For this table I ran Quantum ESPRESSO 7.5 with PBEsol on 17 crystals that contain carbon and took their bulk modulus, elastic constant C13 and mean nearest-neighbour distance from the output.

| crystal | structure | bulk modulus (GPa) | C13 (GPa) | mean nearest-neighbour distance (Å) |
|---|---|---|---|---|
| BaCO3 | R3m | 48.01 | 35.55 | 1.5763 |
| CaCN2 | R-3m | 74.93 | 56.79 | 1.5363 |
| BaAl2C2 | P-3m1 | 111.53 | 50.92 | 2.2689 |
| ZnCN2 | R-3m | 123.85 | 86.83 | 1.4649 |
| ZrGeC2 | R3m | 150.63 | 87.47 | 2.0428 |
| Al2CO | I-42d | 159.34 | 120.87 | 1.9277 |
| Zr2CN4 | P-3m1 | 169.97 | 115.45 | 1.7250 |
| TiNbAsC | P4/mmm | 194.56 | 66.78 | 2.3782 |
| TiNbPC | P4/mmm | 213.26 | 70.04 | 2.3278 |
| ZrCO4 | I4_1/amd | 216.62 | 161.82 | 1.5233 |
| B2CS | I-42d | 221.84 | 107.83 | 1.7195 |
| SiC | P6_3mc | 222.09 | 57.78 | 1.8852 |
| ZrTaCN | P4/mmm | 302.93 | 113.02 | 2.2398 |
| TiTaC2 | R-3m | 302.98 | 170.99 | 2.1792 |
| HfTaNbC3 | I4mm | 305.86 | 116.21 | 2.2250 |
| Ta2NbCN2 | P-6m2 | 335.05 | 138.03 | 2.2155 |
| TaMoC2 | P4/mmm | 350.62 | 134.47 | 2.1884 |

The elastic constant C13 ranges from 35.55 GPa for BaCO3 up to 170.99 GPa for TiTaC2. I see a general trend: a higher bulk modulus usually comes with a higher elastic constant C13. Compare SiC with Al2CO. The bulk modulus of SiC is 222.09 GPa, that of Al2CO 159.34 GPa, but the elastic constant C13 of SiC, 57.78 GPa, is lower than that of Al2CO, 120.87 GPa. HfTaNbC3 and ZrCO4 likewise do not fit. Although the bulk modulus of HfTaNbC3 is higher (305.86 GPa versus 216.62 GPa), HfTaNbC3 has an elastic constant C13 of 116.21 GPa, which is lower than the 161.82 GPa I got for ZrCO4. The elastic constant C13 of TiTaC2 is 170.99 GPa and that of HfTaNbC3 is 116.21 GPa, even though their bulk moduli are nearly equal (302.98 GPa and 305.86 GPa). I averaged the elastic constant C13 separately: 134.54 GPa for the 5 crystals that contain tantalum, and 84.84 GPa for the rest.